### Crystals of four elements: band gap and effective hole mass

Here we look at 12 crystals of four elements. The table shows their band gap and effective hole mass. We calculated these values with PBE, using VASP.

```
crystal,structure,band gap (eV),hole mass (mₑ)
Al2In3BP6,Cm,0.563,0.295
Li4CuAgP2,R3m,0.650,0.202
Be3Cd4Te6Se,R3m,0.751,0.291
Y2ScAlN4,Pmm2,0.781,0.359
Cs4Sn3PbI12,I4/m,0.855,0.131
Mg2TiSnO6,P4/mmm,0.881,1.353
LaSc2In2N5,R3m,0.931,0.615
Mg6Te2SeS3,P3m1,1.393,0.498
Na3CaYSe4,P-43m,2.480,1.201
LuYV2O8,I-4,2.569,2.193
HfZn2GeO6,R3,2.827,3.425
SiPbB2O6,R-3,4.432,1.574
```

Now compare the effective hole mass with the band gap. Crystals with a larger effective hole mass mostly have a larger band gap as well. This is a tendency, not a strict rule. Be careful with this trend. For Al2In3BP6, the effective hole mass is 0.295 mₑ and the band gap is 0.563 eV. For Cs4Sn3PbI12, the effective hole mass is 0.131 mₑ and the band gap is 0.855 eV. Here the larger effective hole mass comes with a band gap that is smaller. Let us compare averages. The 4 crystals that contain oxygen have a mean band gap of 2.677 eV. The rest have a mean band gap of 1.050 eV. Let us start with the band gap. SiPbB2O6 has the largest band gap in the table, at 4.432 eV. Al2In3BP6 has the smallest, at 0.563 eV.